A table of mean nearest-neighbour distance and density for crystals of space group Amm2 that contain nitrogen

This table summarizes mean nearest-neighbour distance and density of 9 crystals of space group Amm2 that contain nitrogen, as computed at the r2SCAN level with the unnamed code. The formula alone determines the mean atomic mass listed in the table.

\begin{tabular}{lrrr}
\hline
crystal & mean atomic mass (u) & mean nearest-neighbour distance (Å) & density (g/cm³) \\
\hline
Pb4Bi2PN & 161 & 2.7904 & 9.86 \\
TaW2CN2 & 98 & 2.1861 & 15.54 \\
Ta3V2N5 & 71 & 2.1528 & 11.94 \\
Ta3CN2 & 97 & 2.0909 & 13.88 \\
ZrTi2VN2 & 44 & 2.0633 & 5.78 \\
ZrV3CN3 & 37 & 2.0318 & 6.38 \\
ScAl3N4 & 23 & 1.8969 & 3.20 \\
GaAl3N4 & 26 & 1.8770 & 3.87 \\
SnPN3 & 38 & 1.7207 & 4.64 \\
\hline
\end{tabular}

Among all entries, TaW2CN2 has the highest density at 15.54 g/cm³, while ScAl3N4 has the lowest at 3.20 g/cm³. The data show a tendency for density to be higher where mean atomic mass is higher.

An exception is Pb4Bi2PN, whose mean atomic mass of 161 u exceeds that of Ta3CN2 (97 u), yet whose density (9.86 g/cm³) is lower than that of Ta3CN2 (13.88 g/cm³). Because density is mean atomic mass over volume per atom, the larger volume per atom of Pb4Bi2PN (27.185 Å³, against 11.620 Å³ for Ta3CN2) makes it less dense than Ta3CN2, even though its atoms are heavier. A mean density of 13.79 g/cm³ is found for the 3 crystals that contain tantalum. The remaining crystals average 5.62 g/cm³.